This table gives the minimum direct gap and effective hole mass for 9 crystals that contain selenium. The values come from calculations with optB88-vdW, done in SIESTA. All structures had first been relaxed with PBE+D3(BJ). Unlike the other columns, the mean atomic mass comes from the formula alone.

| crystal | mean atomic mass (u) | minimum direct gap (eV) | hole mass (mₑ) |
|---|---|---|---|
| W2TeSe3 (P3m1) | 122.0 | 1.15 | 0.92 |
| MoSeS (Imm2) | 69.0 | 1.40 | 0.82 |
| MoSeS (P-6m2) | 69.0 | 1.00 | 0.78 |
| Cu2WSe2S2 (Cmm2) | 76.1 | 1.51 | 0.75 |
| Sn4SeS7 (Pm) | 64.9 | 1.27 | 0.73 |
| Sn5Se3S7 (P3m1) | 70.3 | 0.93 | 0.58 |
| HfSnSe4 (P-3m1) | 102.2 | 1.01 | 0.50 |
| Hf2SeS3 (P3m1) | 88.7 | 1.36 | 0.30 |
| Ga2SeS (P-6m2) | 62.6 | 1.05 | 0.28 |

The minimum direct gap of Cu2WSe2S2 is 1.51 eV, the largest in the table. The minimum direct gap of Sn5Se3S7 is 0.93 eV, the smallest. The minimum direct gap does not follow the effective hole mass in any clear way in this table.